## Band gap and mean nearest-neighbour distance of single layers that contain oxygen

The table lists band gap and mean nearest-neighbour distance for 9 single layers that contain oxygen. All values are calculated with LDA in CP2K 2026.2.

| crystal | band gap (eV) | mean nearest-neighbour distance (Å) |
|---|---|---|
| CoO2 | 0.00 | 1.839 |
| NiO | 0.00 | 1.852 |
| ZrTiSeO5 | 0.68 | 1.882 |
| GaFeCl2O2 | 0.50 | 2.041 |
| ZrTiSeS3O2 | 0.55 | 2.055 |
| Sn3PbO4 | 2.56 | 2.181 |
| MoSO | 0.00 | 2.228 |
| CdO | 0.00 | 2.249 |
| Tl2O | 0.61 | 2.501 |

Here, knowing band gap says little about mean nearest-neighbour distance.